Degree of spin polarisation near the Fermi level, maximum atomic spin moment and density of crystals that contain iron

Listed here are the degree of spin polarisation near the Fermi level, maximum atomic spin moment and density of 21 crystals that contain iron. All values were obtained from WC calculations run in SIESTA.

| crystal | structure | degree of spin polarisation (%) | max. spin moment of an atom (μB) | density (g/cm³) |
|---|---|---|---|---|
| FePt | CsCl type | 81.75 | 3.04 | 15.075 |
| MnFePt2 | I-4m2 | 54.13 | 3.41 | 15.007 |
| HfFe2W | P4/mmm | 61.98 | 1.14 | 13.867 |
| FePd | P4/mmm | 60.74 | 2.94 | 10.102 |
| MnFePd2 | I-4m2 | 49.48 | 3.50 | 9.864 |
| Fe2Co2Ni3Pd | Pmm2 | 58.99 | 3.01 | 9.435 |
| FeNi3 | Cu3Au type | 58.74 | 2.92 | 9.055 |
| FeNi3 | Pmmm | 68.51 | 2.75 | 9.040 |
| FeCo3 | P4/mmm | 65.60 | 2.54 | 8.997 |
| FeNi | P4/mmm | 42.29 | 2.59 | 8.778 |
| FeNi | WC type | 53.10 | 2.51 | 8.771 |
| FeCu | P4/mmm | 34.48 | 2.51 | 8.710 |
| FeGe | P2_13 | 71.47 | 1.15 | 8.586 |
| Fe2Ni | I4/mmm | 34.09 | 2.51 | 8.577 |
| Fe3Co2Ni | P4/mmm | 71.84 | 2.79 | 8.570 |
| Mn2Fe3Ni | P4/mmm | 3.39 | 2.38 | 8.529 |
| Fe2Ni | CdI2 type | 57.97 | 2.52 | 8.523 |
| In8CdFe | C222 | 32.38 | 2.07 | 7.369 |
| Fe3CoB4 | Pm | 72.71 | 1.31 | 7.191 |
| FeHO2 | Pmn2_1 | 99.50 | 0.93 | 5.407 |
| FeHS2 | Pnnm | 6.84 | 0.71 | 4.323 |

The lowest density is obtained for FeHS2 (4.323 g/cm³) and the highest density for FePt (15.075 g/cm³). Where a crystal has a higher density than another, its maximum atomic spin moment is in most cases larger as well. A counterexample is given by HfFe2W and Fe3Co2Ni. Although HfFe2W has the higher density (13.867 g/cm³ against 8.570 g/cm³), a smaller maximum atomic spin moment is obtained for it (1.14 μB against 2.79 μB). Similar density does not mean similar maximum atomic spin moment here: FeGe and Fe2Ni (CdI2 type) are at 8.586 g/cm³ and 8.523 g/cm³ in density, but at 1.15 μB and 2.52 μB in maximum atomic spin moment.